Work function and density of states near the Fermi level for a set of films with (001) faces that contain platinum

For 12 films with (001) faces that contain platinum I computed work function and density of states near the Fermi level at the PBEsol level in GPAW. The table gives the values. For the structures, I used those obtained earlier by relaxation with PBE.

```
crystal       crystal structure                     film  work function (eV)  DOS within 0.2 eV of the Fermi level (states/eV per atom)
GaPt(001)                 P2_13                    9.9 Å               4.699                                                       0.32
CoPtSi2(001)               P2_1                   14.4 Å               5.036                                                       0.35
Cu4Pt(001)                    –  13 Å, Cu at the surface               4.402                                                       0.42
Cu3AuPt(001)                  –  13 Å, Au at the surface               5.133                                                       0.44
PtGe(001)                  Pnma                    9.3 Å               4.707                                                       0.46
PtSn4(001)                 Ccce                    9.8 Å               4.405                                                       0.53
PtSi(001)                  Pnma                    6.0 Å               4.776                                                       0.53
VPt2(001)                  Immm                   16.8 Å               5.295                                                       1.05
Pt(001)                       –  10 Å, Pt at the surface               5.833                                                       1.88
Pt3Rh2(001)                   –  10 Å, Rh at the surface               5.254                                                       2.12
Pd2Pt(001)               I4/mmm                   17.8 Å               5.163                                                       2.14
Pd3Pt2(001)                   –  10 Å, Pt at the surface               5.779                                                       2.16
```

The highest density of states near the Fermi level in the table belongs to Pd3Pt2(001) (2.16 states/eV per atom), the lowest to GaPt(001) (0.32 states/eV per atom). As a rule, the density of states near the Fermi level is higher where the work function is larger, though not in every case. An exception is CoPtSi2(001): its work function (5.036 eV) is larger than that of PtSn4(001) (4.405 eV), yet its density of states near the Fermi level (0.35 states/eV per atom) is lower than that of PtSn4(001) (0.53 states/eV per atom). Cu3AuPt(001) and Pd2Pt(001) have nearly the same work function (5.133 eV and 5.163 eV), but clearly different densities of states near the Fermi level: 0.44 states/eV per atom and 2.14 states/eV per atom.